We calculated the gap between filled and empty levels and defect formation energy for 12 point defects in crystals that contain selenium using PBE in VASP 6.6.1, and the results are gathered in the table.

| crystal | crystal structure | defect | gap between filled and empty levels (eV) | defect formation energy (eV) |
|---|---|---|---|---|
| Ga2SeS | – | Ga vacancy (next to 1 Ga, 2 S and 1 Se), sheet, cell of 35 atoms | 0.1 | 2.7 |
| WSe2 | – | Se vacancy, sheet, cell of 35 atoms | 1.2 | 2.7 |
| Ga2Se3 | Cc | Se vacancy (site 3 of 3), cell of 29 atoms | 1.3 | 2.4 |
| MgZnSe2 | P3m1 | Mg interstitial, cell of 37 atoms | 0.0 | 2.3 |
| Pb3Se2S | Immm | Se-on-Pb antisite (site 2 of 2), cell of 30 atoms | 0.3 | 2.1 |
| Hg4GeSnSe8 | C2 | Hg-on-Se antisite (site 2 of 4), cell of 28 atoms | 0.1 | 1.1 |
| Ag4SeS | Amm2 | Cu interstitial, cell of 25 atoms | 0.0 | 0.9 |
| GaInSe2 | – | In-on-Ga antisite, sheet, cell of 32 atoms | 1.6 | 0.1 |
| Pb3TeSeS | P3m1 | S-on-Se antisite, cell of 24 atoms | 0.6 | 0.1 |
| ZnCdSeS | P3m1 | Se-on-S antisite, cell of 36 atoms | 0.6 | 0.0 |
| Ga2Se2S | P1 | S-on-Se antisite (site 3 of 4), cell of 30 atoms | 1.1 | -0.1 |
| SnPbTeSe2 | – | Se-on-Te antisite, sheet, cell of 35 atoms | 0.0 | -0.4 |

Within this table, the defect formation energy and the gap between filled and empty levels look unrelated. For the 4 entries that contain gallium, the gap between filled and empty levels averages 1.0 eV. For all other entries the average is 0.3 eV. These are neutral defects. Any atom added or removed is taken from or given to the pure element.